Table of density and maximum zone-centre phonon frequency without LO shift for crystals that contain niobium

The following table summarises density and maximum zone-centre phonon frequency without LO shift for 9 crystals that contain niobium. The values were computed in SIESTA 5.4.2 at the WC level.

| crystal | density (g/cm³) | max. phonon at Γ, no LO shift (cm⁻¹) |
|---|---|---|
| ScNbB4 (P6/mmm) | 5.330 | 847 |
| NbAlO4 (P2/c) | 5.048 | 835 |
| LiNbO3 (R-3) | 4.413 | 769 |
| LiNbO2 (P6_3/mmc) | 5.743 | 703 |
| TaNb2VN4 (Pmm2) | 9.629 | 656 |
| Li2NbSe2 (P-4m2) | 4.178 | 410 |
| NbFeSb (half-Heusler) | 8.662 | 266 |
| NbMo4 (Fmmm) | 9.970 | 258 |
| NbPt (CsCl type) | 14.326 | 46 |

On the whole, the maximum zone-centre phonon frequency without LO shift is lower where the density is higher, although the tendency is not strict. One departure from this is found for ScNbB4 compared with Li2NbSe2. The density is higher for ScNbB4 (5.330 g/cm³ against 4.178 g/cm³), but the maximum zone-centre phonon frequency without LO shift is higher (847 cm⁻¹ against 410 cm⁻¹). Of the crystals listed, NbPt has the highest density, at 14.326 g/cm³, and Li2NbSe2 the lowest, at 4.178 g/cm³.